# Computed Fermi velocity and density of states near the Fermi level for crystals of space group P4/mmm

This table covers 12 crystals of space group P4/mmm. Its columns give the Fermi velocity and density of states near the Fermi level, computed with PBE using Quantum ESPRESSO. The geometries were fixed in advance. They had been relaxed with PBEsol. The mean atomic mass is given by the composition. The calculations do not produce it.

```
crystal  mean Fermi velocity (×10⁵ m/s)  DOS within 0.2 eV of the Fermi level (states/eV per atom)  mean atomic mass (u)
NiPt                              3.287                                                        1.5                 126.9
ZnCdTe2                           5.425                                                        0.5                 108.2
HfTiN2                            7.328                                                        0.4                  63.6
LaHfN2                            7.674                                                        0.3                  86.4
Ti2AlRu                           2.244                                                        1.0                  55.9
Al2NiPt                           7.563                                                        0.4                  76.9
CoNiSi2                           4.030                                                        0.5                  43.4
CrCo                              4.108                                                        0.8                  55.5
NiMo                              3.801                                                        1.1                  77.3
ZrTiC2                            5.023                                                        0.2                  40.8
TaWC2                             8.497                                                        0.4                  97.2
Al2CoRu                           4.150                                                        0.5                  53.5
```

The Fermi velocity and the density of states near the Fermi level tend to go opposite ways. A higher Fermi velocity usually comes with a lower density of states near the Fermi level. There can be exceptions. Al2NiPt and ZrTiC2 break the pattern. The Fermi velocity of Al2NiPt is higher: 7.563 ×10⁵ m/s against 5.023 ×10⁵ m/s. But its density of states near the Fermi level is higher: 0.4 states/eV per atom against 0.2 states/eV per atom. TaWC2 has the highest Fermi velocity here, 8.497 ×10⁵ m/s. Ti2AlRu has the lowest, 2.244 ×10⁵ m/s.